The table gives the band gaps calculated for 13 crystals of space group P-1. The calculations were performed with GPAW 26.7.0 at the PBE level. The crystal structures had been relaxed beforehand with PBEsol. No calculation is involved in the mean atomic mass, which is fixed by the formula of each compound. Whether all of these crystals can actually be prepared is not shown by calculations of this type, and some of them exist only as theoretical structures.

\begin{tabular}{lrr}
\hline
crystal & mean atomic mass (u) & band gap (eV) \\
\hline
HfPt8Mo & 184 & 0.0 \\
KHg & 120 & 0.0 \\
Y4Al2Si4SnPb & 71 & 0.0 \\
Ir2WMoO8 & 66 & 0.0 \\
Zr2HfTiO8 & 45 & 2.6 \\
SrCdAs2O7 & 42 & 2.6 \\
MnCuO2 & 38 & 0.7 \\
Ca2MgBi2H4O10 & 36 & 1.5 \\
KNaGa2O4 & 33 & 3.1 \\
Si4GeC & 33 & 0.4 \\
NaMnO2 & 27 & 1.4 \\
MgMoH2O5 & 22 & 3.8 \\
Li4SiO4 & 13 & 5.0 \\
\hline
\end{tabular}

On the whole, crystals with a larger band gap are found to have a lower mean atomic mass. Contrary to this tendency, Zr2HfTiO8 has a larger band gap than Si4GeC (2.6 eV against 0.4 eV), while its mean atomic mass is higher (45 u against 33 u). The 9 crystals that contain oxygen have a mean band gap of 2.3 eV, compared with 0.1 eV for the others.